Calculations with UPET at the PET-MAD-S 1.6 level supply the density and lattice parameter a of the 8 crystals of the WC type assembled in the table. The mean atomic mass requires no calculation, since it is fixed by the formula of each crystal.

| crystal | density (g/cm³) | mean atomic mass (u) | a (Å) |
|---|---|---|---|
| CuPt | 15.684 | 129.3 | 2.711 |
| IrRu | 17.474 | 146.6 | 2.721 |
| LiPt | 12.235 | 101.0 | 2.745 |
| LiPd | 6.836 | 56.7 | 2.776 |
| TiV | 5.258 | 49.4 | 2.809 |
| GaN | 7.073 | 41.9 | 2.919 |
| HfTi | 9.331 | 113.2 | 3.091 |
| ZrTi | 5.591 | 69.5 | 3.118 |

In most of these crystals a larger lattice parameter a is matched by a lower density, although this holds as a tendency rather than a rule. One departure from the trend concerns HfTi and LiPd. Although the lattice parameter a of HfTi is larger, at 3.091 Å compared with 2.776 Å, its density is higher, 9.331 g/cm³ against 6.836 g/cm³. CuPt has the smallest lattice parameter a in the table, 2.711 Å, whereas that of ZrTi, 3.118 Å, is the largest.